Fermi velocity, density of states near the Fermi level and mean nearest-neighbour distance of crystals that contain silver: calculated values

The table lists the Fermi velocity, density of states near the Fermi level and mean nearest-neighbour distance of 10 crystals that contain silver, as calculated with PBE+D3(BJ) in VASP 6.6.1.

```
crystal           mean Fermi velocity (×10⁵ m/s)  DOS within 0.2 eV of the Fermi level (states/eV per atom)  mean nearest-neighbour distance (Å)
GaAgSeO (Pmm2)                               5.6                                                       0.28                                2.205
AgBiNF (P3m1)                                4.9                                                       0.51                                2.208
ScAgSeO (Pmm2)                               6.7                                                       0.23                                2.227
InAgSeO (Pmm2)                               4.1                                                       0.23                                2.282
AlAgSeO (R3m)                                8.0                                                       0.30                                2.318
AgF2 (fluorite)                              1.0                                                       2.05                                2.341
LiAlAgAu (F-43m)                            12.2                                                       0.26                                2.718
Al3Ag (P-3m1)                               10.7                                                       0.33                                2.814
InAg (WC type)                              11.7                                                       0.27                                2.940
AgSn (P4/mmm)                               11.7                                                       0.37                                3.084
```

Where the mean nearest-neighbour distance is larger, the Fermi velocity is mostly higher too. Against the trend, a larger mean nearest-neighbour distance is found for AgF2 than for GaAgSeO (2.341 Å and 2.205 Å), whereas the Fermi velocity of AgF2 is lower: 1.0 ×10⁵ m/s, compared with 5.6 ×10⁵ m/s. Of all entries, AgSn has the largest mean nearest-neighbour distance, at 3.084 Å, while GaAgSeO has the smallest, at 2.205 Å.